We consider here 12 crystals that contain zirconium, whose elastic constant C44, volume per atom and Debye temperature were computed with PET-OMAD-S in UPET and are listed in the table that follows.

| crystal | C44 (GPa) | volume per atom (Å³) | elastic Debye temperature (K) |
|---|---|---|---|
| MgZrH6 (R-3m) | 50.25 | 6.8 | 692.99 |
| ZrHfTiN3 (P-6m2) | 120.08 | 10.8 | 588.81 |
| ZrBe5 (P6/mmm) | 145.63 | 10.2 | 777.43 |
| CaZrBi2 (R-3m) | 42.72 | 28.9 | 194.29 |
| Zr2Al3Ga3 (I-4m2) | 71.74 | 16.7 | 443.80 |
| ZrInCu2 (Heusler) | 65.62 | 15.9 | 307.54 |
| ZrPd4Si (P-6) | 47.26 | 15.2 | 266.00 |
| ZrWN (P4/nmm) | 37.16 | 14.0 | 297.52 |
| ZrNbCN (P3m1) | 121.73 | 11.4 | 638.46 |
| Zr2Si2SeS (P4mm) | 75.18 | 17.3 | 468.48 |
| Zr2HfN3 (I4/mmm) | 107.05 | 11.6 | 566.26 |
| ZrCu2Bi2 (P-3m1) | 8.11 | 22.6 | 162.89 |

The volume per atom ranges from 6.8 Å³ for MgZrH6 to 28.9 Å³ for CaZrBi2. A larger volume per atom tends to go with a lower Debye temperature in this table. Compare Zr2Si2SeS with ZrPd4Si: the volume per atom is larger for Zr2Si2SeS (17.3 Å³, against 15.2 Å³), whereas the Debye temperature is higher (468.48 K, against 266.00 K). A similar departure is seen for Zr2Al3Ga3 relative to ZrWN: with a volume per atom of 16.7 Å³ against 14.0 Å³, Zr2Al3Ga3 has the larger value, and yet its Debye temperature is higher, 443.80 K compared with 297.52 K for ZrWN.